Listed here are mean nearest-neighbour distance and surface energy for 8 films with (0001) faces. They were obtained from calculations with UPET at the PET-OMat-S level.

| crystal | crystal structure | film | mean nearest-neighbour distance (Å) | surface energy (J/m²) |
|---|---|---|---|---|
| Ti(0001) | P6/mmm | 12.1 Å | 2.6680 | 1.76 |
| Gd2O3(0001) | P-3m1 | 6.0 Å | 2.3300 | 0.70 |
| TiW4(0001) | R-3m | 13.8 Å | 2.6449 | 3.32 |
| CoCu2(0001) | P-3m1 | 19.0 Å | 2.5112 | 1.50 |
| WSi2(0001) | P6_422 | 8.9 Å | 2.5177 | 1.66 |
| TiNiO3(0001) | R-3 | 13.6 Å | 1.8818 | 1.76 |
| Ni(0001) | hcp | 6.1 Å | 2.4618 | 1.97 |
| In2S3(0001) | R-3c | 11.7 Å | 2.5901 | 0.08 |

In this table the surface energy is highest for TiW4(0001) and lowest for In2S3(0001), with values of 3.32 J/m² and 0.08 J/m². Within this set, the mean nearest-neighbour distance does not follow the surface energy in any evident way. The mean surface energy is 2.28 J/m² over the 3 crystals that contain titanium and 1.18 J/m² over all other entries.